Calculated Poisson's ratio and Young's modulus for crystals that contain rhodium

Listed below are 15 crystals that contain rhodium with their Poisson's ratio and Young's modulus. All values were calculated with MACE-MPA-0 in MACE.

```
crystal       structure  Poisson's ratio  Young's modulus (GPa)
Al3CoRhRu          Amm2           0.2442                    298
Ta3NbRh12         Im-3m           0.2759                    377
Fe3Ni8Rh           C2/m           0.2955                    257
Al2RhIr          P4/mmm           0.2972                    281
Co11Rh             Pmm2           0.2982                    245
PdRh2              Immm           0.3037                    255
Ta2AlRhO8          Imm2           0.3039                    230
Al3RhIr2          P-3m1           0.3055                    280
AuRh3        Cu3Au type           0.3099                    235
Ti2Al3Rh           Pmm2           0.3242                    146
Al4CuRh            C2/m           0.3412                    127
Co3Cu2Ag2Rh          P1           0.3501                    126
MgZnRh4O8         F-43m           0.3834                    112
ThRh               Cmcm           0.3840                     81
Ti2CuRh          P4/mmm           0.4165                     72
```

Where the Poisson's ratio is higher, the Young's modulus is mostly lower. This does not hold for Al3RhIr2 and Co11Rh. The Poisson's ratio of Al3RhIr2 is higher (0.3055 against 0.2982), but its Young's modulus is higher, at 280 GPa against 245 GPa.